Results on maximum atomic spin moment and distance to the site's neighbours for aluminium-doped crystals

The table below lists the maximum atomic spin moment and distance to the site's neighbours of 14 aluminium-doped crystals, as calculated with r2SCAN in the unnamed code.

```
crystal    crystal structure                      defect  max. spin moment of an atom (μB)  mean distance to neighbours (Å)
MnPt3             Cu3Au type  Al-doped, cell of 32 atoms                             4.128                             2.75
CoPt                  P4/mmm  Al-doped, cell of 32 atoms                             2.226                             2.69
FeNi3             Cu3Au type  Al-doped, cell of 32 atoms                             3.210                             2.50
Co3Si               P6_3/mmc  Al-doped, cell of 24 atoms                             1.436                             2.49
TiNiO3                   R-3  Al-doped, cell of 40 atoms                             1.586                             1.94
Mg2HfGeO6                 R3  Al-doped, cell of 40 atoms                             0.137                             1.94
ZrHfTi2O8                 Cm  Al-doped, cell of 36 atoms                             0.248                             1.92
Si5GeN8                  I-4  Al-doped, cell of 56 atoms                             0.055                             1.87
CdSiSnO5                C2/c  Al-doped, cell of 32 atoms                             0.238                             1.76
Li2GeO3               Cmc2_1  Al-doped, cell of 36 atoms                             0.369                             1.76
SiGe3O8                   C2  Al-doped, cell of 24 atoms                             0.178                             1.74
Si2GeO6                   C2  Al-doped, cell of 36 atoms                             0.206                             1.74
Si3GeO8                   C2  Al-doped, cell of 48 atoms                             0.174                             1.73
SiO2                  P3_221  Al-doped, cell of 54 atoms                             0.176                             1.73
```

A larger maximum atomic spin moment is, for the most part, accompanied by a larger distance to the site's neighbours. This does not hold for Al-doped CdSiSnO5 and Al-doped Mg2HfGeO6. The maximum atomic spin moment is 0.238 μB for Al-doped CdSiSnO5 and 0.137 μB for Al-doped Mg2HfGeO6, while the distance to the site's neighbours is 1.76 Å and 1.94 Å, so the distance to the site's neighbours of Al-doped CdSiSnO5 is smaller.